Tabulated minimum direct gap, formation energy and volume per atom for crystals of space group P4/nmm

The following table gives the calculated minimum direct gap, formation energy and volume per atom of 8 crystals of space group P4/nmm. The calculations were carried out with GAM in VASP 6.6.1.

```
crystal      minimum direct gap (eV)  formation energy (eV/atom)  volume per atom (Å³)
WO3                            0.613                     -1.7405                  14.7
MgHF                           1.644                     -1.5376                   9.9
CaHF                           2.781                     -2.1154                  13.9
SrHF                           2.834                     -2.1246                  17.1
Na2InH4IO4                     2.868                     -1.2111                  15.5
Na2InH4BrO4                    3.098                     -1.2598                  14.5
Na2InH4O4F                     3.126                     -1.3943                  13.1
Na2InH4ClO4                    3.380                     -1.2845                  13.9
```

The largest volume per atom in the table is found for SrHF (17.1 Å³), and the smallest volume per atom for MgHF (9.9 Å³). When the entries are compared, no systematic connection is found between the volume per atom and the minimum direct gap. The comparison of WO3 with Na2InH4BrO4 is instructive. With a volume per atom of 14.7 Å³ and 14.5 Å³, respectively, the two are almost alike in this respect, but their minimum direct gaps of 0.613 eV and 3.098 eV are clearly distinct. In the series Na2InH4ClO4 13.9 Å³, Na2InH4BrO4 14.5 Å³, Na2InH4IO4 15.5 Å³, in which a single element is replaced by the next one down its group, the volume per atom rises at each step. Whether each of these crystals can actually be made is not established by such calculations. Some are known only as computed structures.